Elastic constant C44, Poisson's ratio, Debye temperature and elastic constant C12 for a set of crystals of space group P3m1

Below are 19 crystals of space group P3m1. Their elastic constant C44, Poisson's ratio, Debye temperature and elastic constant C12 were calculated using PET-OMat-S as implemented in UPET.

```
crystal        C44 (GPa)  Poisson's ratio  elastic Debye temperature (K)  C12 (GPa)
TiVCN              115.2            0.250                          858.6        151
NbMo2CN2           167.8            0.259                          711.9        194
TiNbVN3            162.2            0.304                          671.8        170
ZrNb2MoN4          176.2            0.271                          644.9        160
AlGaBP3             51.0            0.248                          543.0         49
AlGa2PN2            61.3            0.258                          533.2         64
Al3CoAg             64.0            0.266                          452.1         76
Al3As2P             37.1            0.257                          421.6         44
Sr4AlGa3Si4H4       42.5            0.175                          408.7         32
AlCoCu              54.5            0.324                          404.9         99
CoIrRuSi6           58.4            0.384                          346.1        117
Ti2CoCuSn2          59.3            0.319                          312.6        108
GaNiCu              37.0            0.367                          304.5        107
TaGe2B              31.1            0.333                          269.6         97
In3CoCu             40.1            0.299                          269.4         67
Sr2PH                6.8            0.303                          212.1         16
InNi3AgBi           21.4            0.389                          207.1        102
Cd2SeS              14.3            0.351                          198.2         41
ZnHgTeSe            14.4            0.330                          166.3         32
```

The elastic constant C12 generally follows the elastic constant C44: where one is higher, the other is usually higher. One exception is AlGaBP3, whose elastic constant C44 of 51.0 GPa is higher than the 21.4 GPa of InNi3AgBi, whilst its elastic constant C12, 49 GPa, is lower than 102 GPa. Of these crystals, NbMo2CN2 has the highest elastic constant C12, at 194 GPa, whilst Sr2PH has the lowest elastic constant C12, at 16 GPa.